Using PBE as implemented in the unnamed plane-wave code, we computed the maximum shift of a host atom, outward shift of the neighbours and defect formation energy of 12 point defects in crystals that contain silicon. The table below summarizes these values.

```
crystal     crystal structure                                                               defect  max. shift of a host atom (Å)  mean outward shift of neighbours (Å)  defect formation energy (eV)
Zr2HfSiO8                Cmmm                                         Hf vacancy, cell of 47 atoms                           0.31                                   0.2                          14.2
ZrCo2Si2                 Fmmm  Co vacancy, −1% biaxial strain in the (110) plane, cell of 24 atoms                           0.25                                  -0.3                           1.4
Si3Ge2                   Imm2                           Si vacancy (site 3 of 6), cell of 29 atoms                           0.21                                  -0.1                           3.1
ZrSi2                    Cmcm                                         Zr vacancy, cell of 29 atoms                           0.21                                  -0.1                           1.7
TiSi2C3                 I-4m2                                         Ti vacancy, cell of 53 atoms                           0.15                                   0.1                           6.7
Si3Ge3N8                   Cc                            N vacancy (site 8 of 8), cell of 27 atoms                           0.15                                  -0.1                           4.1
Co2Ni2SiGe                 Pm          Co-on-Ge antisite (next to 6 Co and 4 Ni), cell of 24 atoms                           0.11                                   0.0                           1.3
Si9Ge3N16                  P1                    Ge-on-Si antisite (site 9 of 9), cell of 28 atoms                           0.10                                   0.1                           2.5
Co3IrSi4                   R3                                  Co-on-Ir antisite, cell of 32 atoms                           0.09                                  -0.1                          -0.1
SiGe4SnPb2               Amm2                                  Sn-on-Pb antisite, cell of 32 atoms                           0.07                                  -0.1                          -0.5
SiGe                       Cm                    Ge-on-Si antisite (site 6 of 6), cell of 48 atoms                           0.05                                   0.0                           0.1
TiTaSi4                  F222                                  Ta-on-Ti antisite, cell of 36 atoms                           0.04                                   0.0                           0.5
```

The largest maximum shift of a host atom in the table belongs to the Hf vacancy in Zr2HfSiO8 (0.31 Å), and the smallest belongs to the Ta-on-Ti antisite in TiTaSi4 (0.04 Å). In general, the defect formation energy is higher where the maximum shift of a host atom is larger, although the trend is not strict.

The trend does not hold for the Co vacancy in ZrCo2Si2 and the Ti vacancy in TiSi2C3. Although the maximum shift of a host atom of the Co vacancy in ZrCo2Si2, 0.25 Å, is larger than that of the Ti vacancy in TiSi2C3, 0.15 Å, its defect formation energy is lower, at 1.4 eV against 6.7 eV. The comparison of the Zr vacancy in ZrSi2 with the N vacancy in Si3Ge3N8 departs from the tendency as well, since the Zr vacancy in ZrSi2 has the larger maximum shift of a host atom, 0.21 Å compared with 0.15 Å, while its defect formation energy is lower, at 1.7 eV against 4.1 eV. For the 3 crystals that contain zirconium, the mean maximum shift of a host atom comes to 0.26 Å, against 0.11 Å for all others. The defects studied carry no charge, and their energies are for atoms exchanged with the pure elements.